### Calculated Drude plasma energy and maximum atomic spin moment of crystals of three elements

This table brings together the Drude plasma energy and maximum atomic spin moment of 10 crystals of three elements. The numbers come from calculations with PBE in VASP 6.6.1.

\begin{tabular}{lrrr}
\hline
crystal & structure & Drude plasma energy (eV) & max. spin moment of an atom (μB) \\
\hline
Ni2PdPt & P4/mmm & 6.260 & 0.8 \\
Co2NiPt & Cmmm & 6.148 & 1.8 \\
CoNiRu2 & P-6m2 & 6.051 & 1.1 \\
FeCoPd2 & I-4m2 & 5.637 & 3.0 \\
Co2AgIr & P3m1 & 5.403 & 1.8 \\
AlFe2Co3 & P-3m1 & 5.219 & 2.8 \\
MnNi2Sb & Heusler & 5.080 & 3.6 \\
CoNiSn2 & P4/mmm & 4.761 & 0.5 \\
Mn3GaC & Pm-3m & 3.389 & 1.4 \\
LuFeC2 & Amm2 & 2.823 & 1.1 \\
\hline
\end{tabular}

Across this set, knowing the Drude plasma energy of a crystal says little about its maximum atomic spin moment. Averaged over the 5 crystals that contain nickel, the Drude plasma energy is 5.660 eV. For the others it is 4.494 eV.